The table below lists the defect formation energy, maximum gap near the Fermi level, outward shift of the neighbours and maximum shift of a host atom of 14 point defects in crystals that contain germanium, calculated with LDA in CP2K.

```
crystal     crystal structure                                                       defect  defect formation energy (eV)  max. gap near the Fermi level (eV)  mean outward shift of neighbours (Å)  max. shift of a host atom (Å)
Si7Ge                     R3m                   Si vacancy (site 2 of 7), cell of 31 atoms                         3.073                               0.326                                  0.17                           0.81
ScGe2SbTe5               P3m1                   Ge vacancy (site 2 of 2), cell of 35 atoms                         0.471                               0.335                                  0.01                           0.44
GeSb2Te4                  R3m                   Sb vacancy (site 2 of 2), cell of 27 atoms                         0.858                               0.274                                 -0.04                           0.37
GeBi2Te4                  R3m                                 Ge vacancy, cell of 27 atoms                         1.080                               0.379                                 -0.01                           0.19
GeBiSb3Te7               P3m1                   Sb vacancy (site 2 of 3), cell of 35 atoms                         1.713                               0.306                                 -0.03                           0.17
TiGe2SnO8                Cmmm                          Sn-on-Ge antisite, cell of 24 atoms                         0.605                               1.789                                  0.11                           0.14
GeSnO4                   Pnc2                          Ge-on-Sn antisite, cell of 24 atoms                        -0.112                               1.341                                 -0.10                           0.14
GeBiSbTe4                 R3m                          Sb-on-Bi antisite, cell of 28 atoms                         0.173                               0.218                                 -0.04                           0.09
Ge3TeSeS                   Cm                           S-on-Se antisite, cell of 24 atoms                        -0.185                               0.334                                 -0.04                           0.09
SiGe2SnO8                  P2            Si-on-Ge antisite (site 1 of 2), cell of 24 atoms                        -2.905                               2.583                                 -0.07                           0.08
Si3Ge3N8                 R-3m            Ge-on-Si antisite (4-fold site), cell of 28 atoms                         1.925                               1.938                                  0.06                           0.07
Si3Ge                    P3m1                          Si-on-Ge antisite, cell of 36 atoms                        -0.096                               0.341                                 -0.03                           0.03
Si2Ge                    P3m1            Si-on-Ge antisite (site 2 of 4), cell of 36 atoms                         0.019                               0.457                                 -0.03                           0.03
SiGe                     Imm2  Si-on-Ge antisite (next to 3 Ge and 1 Si), cell of 32 atoms                         0.048                               0.425                                 -0.03                           0.03
```

Where defect formation energy is higher, outward shift of the neighbours is usually larger too. Compare the Sb vacancy in GeSb2Te4 with the Si-on-Ge antisite in Si3Ge. The defect formation energy of the Sb vacancy in GeSb2Te4 is higher (0.858 eV against -0.096 eV), yet its outward shift of the neighbours (-0.04 Å) is smaller than that of the Si-on-Ge antisite in Si3Ge (-0.03 Å). At the top of the outward shift of the neighbours range sits the Si vacancy in Si7Ge with 0.17 Å. At the bottom is the Ge-on-Sn antisite in GeSnO4 with -0.10 Å.

Each defect is neutral, and its energy is given for atoms exchanged with the pure elements.